### Computed volume per atom and density for crystals that contain indium

The table lists the volume per atom and density of 15 crystals that contain indium, as calculated with PET-MAD-S 1.6 in UPET. Values of mean atomic mass are taken from the formula and were not calculated. Calculations of this kind leave open whether all of these crystals can be made, and some of them exist only on paper.

| crystal | structure | mean atomic mass (u) | volume per atom (Å³) | density (g/cm³) |
|---|---|---|---|---|
| In8Sb3As5 | Pm | 103.7 | 30.77 | 5.594 |
| Na8InAg3Pb4 | P-6m2 | 90.7 | 27.92 | 5.395 |
| ScAlIn4As6 | P3m1 | 81.7 | 27.48 | 4.939 |
| La2In3Sn2Pb | Pmmm | 133.4 | 27.16 | 8.155 |
| Al2GaIn5Sb2P6 | Pm | 70.4 | 25.62 | 4.565 |
| Ga3InAs4 | P-43m | 78.0 | 24.21 | 5.347 |
| GaInSe3 | R32 | 84.3 | 23.62 | 5.926 |
| In3AsPN | Imm2 | 77.4 | 22.64 | 5.677 |
| Li2InPb | Cmcm | 84.0 | 21.01 | 6.638 |
| LiIn2Ag2 | R-3m | 90.5 | 19.31 | 7.778 |
| InAu3 | Pmmn | 176.4 | 18.66 | 15.701 |
| In3Cu2Ag5 | Pm | 101.1 | 18.41 | 9.117 |
| In5AsN4 | Imm2 | 70.5 | 17.52 | 6.681 |
| Al3In3PN5 | P3m1 | 43.9 | 14.35 | 5.077 |
| Sc3InN4 | Pmm2 | 38.2 | 13.68 | 4.638 |

At the top of the range in density stands InAu3 with 15.701 g/cm³. At the bottom stands Al2GaIn5Sb2P6 with 4.565 g/cm³. Crystals with a higher mean atomic mass mostly have a higher density as well. Not all crystals follow this pattern. For Na8InAg3Pb4, the mean atomic mass is 90.7 u and thus higher than the 70.5 u of In5AsN4, while the density of Na8InAg3Pb4 (5.395 g/cm³) is lower than that of In5AsN4 (6.681 g/cm³). Although its atoms are heavier on average than those of In5AsN4, Na8InAg3Pb4 is the less dense crystal. Each atom takes up more room (27.92 Å³ against 17.52 Å³), and density is the mean atomic mass divided by the volume per atom.